The table lists density of states near the Fermi level and distance to the site's neighbours for 15 point defects in crystals that contain silicon. All values were calculated with r2SCAN in VASP.

```
crystal      crystal structure                      defect  DOS within 0.4 eV of the Fermi level (states/eV per atom)  mean distance to neighbours (Å)
Co2NiSi6                 P-3m1                    12.5% Fe                                                      0.276                            2.292
Pt2SiGe                     Pm                      25% Sb                                                      0.280                            2.840
Si3Pb3N8                    C2                     12.5% S                                                      0.180                            2.256
CoSi2                 fluorite  Ir-doped, cell of 24 atoms                                                      0.333                            2.430
WSi2                    I4/mmm                    5.56% Fe                                                      0.220                            2.619
Si3GeC2                     Cm   P-doped, cell of 24 atoms                                                      0.128                            1.876
Nb4CoSi                 P4/mcc  As-doped, cell of 24 atoms                                                      0.807                            2.687
NbWSi4                    C2/m                    12.5% Ga                                                      0.284                            2.677
Ti5Si3                P6_3/mcm                       5% Nb                                                      0.667                            2.999
Y5Si3                 P6_3/mcm                    8.33% Bi                                                      0.566                            3.300
NiSi                     P2_13                    12.5% Ga                                                      0.298                            2.460
Ni4Pt3SiGe3               P3m1                    11.1% Sb                                                      0.348                            2.644
LaTi3Si4                    Pm                    6.25% Sb                                                      0.569                            2.843
Zr2TiPtSi4                  Pm                      25% Zn                                                      0.419                            2.673
V5SiB2                  I4/mcm                       25% C                                                      0.348                            1.883
```

- 3.300 Å for Y5Si3 with 8.33% Bi is the largest distance to the site's neighbours listed. The smallest is 1.876 Å, for P-doped Si3GeC2.
- The table shows a tendency: a larger distance to the site's neighbours goes mostly with a higher density of states near the Fermi level.
- WSi2 with 5.56% Fe and V5SiB2 with 25% C go against this. WSi2 with 5.56% Fe has the larger distance to the site's neighbours (2.619 Å against 1.883 Å), yet its density of states near the Fermi level is lower: 0.220 states/eV per atom against 0.348 states/eV per atom.
- Split the table into the 3 crystals that contain titanium and the rest. The mean distance to the site's neighbours is 2.838 Å in the first group and 2.497 Å in the second.
- Nearly equal distance to the site's neighbours (2.687 Å for As-doped Nb4CoSi, 2.673 Å for Zr2TiPtSi4 with 25% Zn) comes here with clearly different density of states near the Fermi level, 0.807 states/eV per atom against 0.419 states/eV per atom.